In the following table, 9 crystals of four elements are compared by their mean nearest-neighbour distance and minimum direct gap. These values come from calculations with PBE+U in Quantum ESPRESSO.

| crystal | structure | mean nearest-neighbour distance (Å) | minimum direct gap (eV) |
|---|---|---|---|
| MgTi2PbO6 | I4mm | 1.94 | 3.1 |
| NaTi2BiO6 | P4mm | 1.97 | 2.9 |
| ZrTiPb2O6 | P4mm | 2.07 | 2.8 |
| SrTi2PbO6 | P4mm | 2.09 | 2.7 |
| Ba2TiSnO6 | P4mm | 2.17 | 2.6 |
| BaSrTiO4 | I4mm | 2.18 | 2.6 |
| BaCaTiO4 | I4mm | 2.14 | 2.5 |
| TiSnPb2O6 | Fm-3m | 2.17 | 2.5 |
| SrTi2PbO6 | Fm-3m | 2.14 | 2.3 |

The mean nearest-neighbour distance and the minimum direct gap tend to move in opposite directions, so a larger mean nearest-neighbour distance usually comes with a smaller minimum direct gap. An exception is BaSrTiO4: its mean nearest-neighbour distance is larger than that of SrTi2PbO6 (Fm-3m) (2.18 Å against 2.14 Å), yet its minimum direct gap is larger (2.6 eV against 2.3 eV). Looking at the mean nearest-neighbour distance, the two ends of the range are BaSrTiO4 with 2.18 Å and MgTi2PbO6 with 1.94 Å.

Calculations like these do not show whether all of these crystals can actually be made, and some of them exist only on paper.